Table: maximum zone-centre phonon frequency without LO shift, transverse speed of sound, bulk modulus and elastic constant C11 of crystals that contain tin

Below are 10 crystals that contain tin. Their maximum zone-centre phonon frequency without LO shift, transverse speed of sound, bulk modulus and elastic constant C11 come from calculations with SevenNet-l3i5, run in SevenNet.

| crystal | max. phonon at Γ, no LO shift (cm⁻¹) | transverse speed of sound (km/s) | bulk modulus (GPa) | C11 (GPa) |
|---|---|---|---|---|
| ZrSnSe3 (R3m) | 214.2 | 1.5 | 47.2 | 69.1 |
| CoRu2Sn (Heusler) | 211.8 | 1.8 | 221.2 | 238.9 |
| Ge2SnPb (R3m) | 205.9 | 1.4 | 48.2 | 63.8 |
| BaSn2PbO6 (P4/mmm) | 667.4 | 3.3 | 140.5 | 256.0 |
| Si3Sn7 (R3m) | 404.5 | 1.8 | 41.9 | 64.9 |
| TiSi2SnO8 (I-4m2) | 1006.5 | 4.2 | 216.6 | 373.9 |
| InCuSn (P3m1) | 162.2 | 0.8 | 54.0 | 54.7 |
| PtSi5SnC5 (P3m1) | 824.6 | 3.6 | 180.0 | 283.3 |
| GeSnS2 (P4/mmm) | 132.5 | 2.4 | 59.6 | 95.6 |
| Si3Ge5Sn2 (I-4m2) | 334.8 | 2.4 | 66.4 | 107.9 |

Most crystals with a higher elastic constant C11 also have a higher bulk modulus. This is a tendency, not a strict rule. ZrSnSe3 and InCuSn go against this tendency. ZrSnSe3 has the higher elastic constant C11 of the two (69.1 GPa and 54.7 GPa), but its bulk modulus of 47.2 GPa is lower than that of InCuSn, which is 54.0 GPa.